I used the unnamed code with r2SCAN to calculate the band gap, density and density of states near the Fermi level for 11 crystals that contain oxygen. The table gives the values I obtained.

| crystal | band gap (eV) | density (g/cm³) | DOS within 0.2 eV of the Fermi level (states/eV per atom) |
|---|---|---|---|
| SrLuFe2O5 (P4/mmm) | 0.0 | 6.971 | 0.2 |
| SrTaO3 (cubic perovskite) | 0.0 | 8.024 | 0.2 |
| Ti2NbPbO6 (P4/mmm) | 0.0 | 6.968 | 0.3 |
| NbVCO (P3m1) | 0.0 | 7.097 | 0.3 |
| SrNb2PbO6 (I-42m) | 0.0 | 7.248 | 0.3 |
| VO2 (I4_1/amd) | 0.0 | 4.264 | 0.4 |
| HfNbO4 (Cmmm) | 0.0 | 7.586 | 0.4 |
| RuBiO3 (R3c) | 0.0 | 9.810 | 0.6 |
| Ti3SbO2 (P-3m1) | 0.0 | 6.404 | 0.8 |
| HfPdO3 (R-3) | 0.0 | 8.838 | 1.1 |
| Sc6O (P-31m) | 0.0 | 3.229 | 1.4 |

I could not find any clear relation between the density and the density of states near the Fermi level in this table. At the top of the range for density is RuBiO3 with 9.810 g/cm³, and at the bottom is Sc6O with 3.229 g/cm³.